**Calculated band gap, ionisation energy and electron affinity of films that contain silicon**

The table lists the band gap, ionisation energy and electron affinity of 6 films that contain silicon. All values were calculated with PBE in SIESTA. The atomic positions and cells had already been relaxed with PBEsol.

\begin{tabular}{lrrrrr}
\hline
crystal & crystal structure & film & band gap (eV) & ionisation energy (eV) & electron affinity (eV) \\
\hline
SrCaSi(001) & Pnma & 18.0 Å & 0.56 & 1.57 & 1.0 \\
ZrSiC2(10-10) & P6\_3mc & 14.3 Å & 0.33 & 2.84 & 2.5 \\
Si2Sn(11-20) & P3m1 & 4.1 Å, H-capped & 2.08 & 4.97 & 2.9 \\
SiGe(10-10) & wurtzite & 10.2 Å, H-capped & 0.92 & 4.41 & 3.5 \\
Si2Ge3Sn(010) & Imm2 & 18.2 Å, H-capped & 0.59 & 4.10 & 3.5 \\
Si3Br(111) & – & 9 Å, H-capped, Br at the surface & 0.87 & 5.05 & 4.2 \\
\hline
\end{tabular}

Of all the crystals, Si2Sn(11-20) has the largest band gap. It is 2.08 eV. At the other end stands ZrSiC2(10-10), with 0.33 eV. Crystals with a larger band gap mostly have a higher ionisation energy as well. The trend has exceptions. One is SrCaSi(001). Its band gap is 0.56 eV, above the 0.33 eV of ZrSiC2(10-10). But its ionisation energy, 1.57 eV, is lower than the 2.84 eV of ZrSiC2(10-10).